## Results for crystals that contain germanium: density of states near the Fermi level, density and volume per atom

Here we look at 16 crystals that contain germanium. For each one the table gives density of states near the Fermi level, density and volume per atom, calculated with PBEsol using SIESTA 5.4.2.

| crystal | DOS within 0.2 eV of the Fermi level (states/eV per atom) | density (g/cm³) | volume per atom (Å³) |
|---|---|---|---|
| Si2GeSn (R3m) | 0.1 | 4.2 | 24.33 |
| Si3GeSn2 (P3m1) | 0.3 | 4.3 | 25.18 |
| Sr2Ag2SiGe (Pmm2) | 0.3 | 5.8 | 23.61 |
| Zr4Si3Ge (P2/m) | 0.4 | 6.0 | 18.03 |
| CoGe (zinc blende) | 0.7 | 6.2 | 17.63 |
| LaGe (Pnma) | 0.8 | 6.7 | 26.16 |
| TiNbGe2 (R-3m) | 0.6 | 6.8 | 17.36 |
| CdAu2GeTe4 (I-42m) | 0.1 | 7.1 | 31.97 |
| PtGe4Te2Se3 (R3m) | 0.6 | 7.2 | 22.69 |
| Ni2SiGe (Pmc2_1) | 0.3 | 7.3 | 12.48 |
| Co2NiSiGe (P3m1) | 0.8 | 7.6 | 12.06 |
| HfTiSiGe (Pmmm) | 0.5 | 8.3 | 16.42 |
| LiAg5Ge2 (Pm) | 0.3 | 8.7 | 16.58 |
| VW2Si4Ge2 (C2/m) | 0.3 | 9.1 | 13.70 |
| Ni3PtGe4 (R3) | 0.4 | 10.1 | 13.65 |
| TiWGe (I4mm) | 0.5 | 11.0 | 15.35 |

Most crystals with a larger volume per atom have a lower density. This is a tendency, not a strict rule. The tendency does not hold everywhere. Take CdAu2GeTe4 and Sr2Ag2SiGe. The volume per atom of CdAu2GeTe4 is 31.97 Å³ and that of Sr2Ag2SiGe is 23.61 Å³, so CdAu2GeTe4 has the larger volume per atom. Even so, the density of CdAu2GeTe4 is higher than that of Sr2Ag2SiGe, 7.1 g/cm³ compared with 5.8 g/cm³. The larger volume per atom of CdAu2GeTe4 would, on its own, lower its density. Its mean atomic mass, however, is 136.2 u, while that of Sr2Ag2SiGe is 81.9 u. Density is mass divided by volume, so the heavier atoms make CdAu2GeTe4 the denser of the two. For the density, the two ends of the range are TiWGe and Si2GeSn. TiWGe sits at the top with 11.0 g/cm³, and Si2GeSn sits at the bottom with 4.2 g/cm³.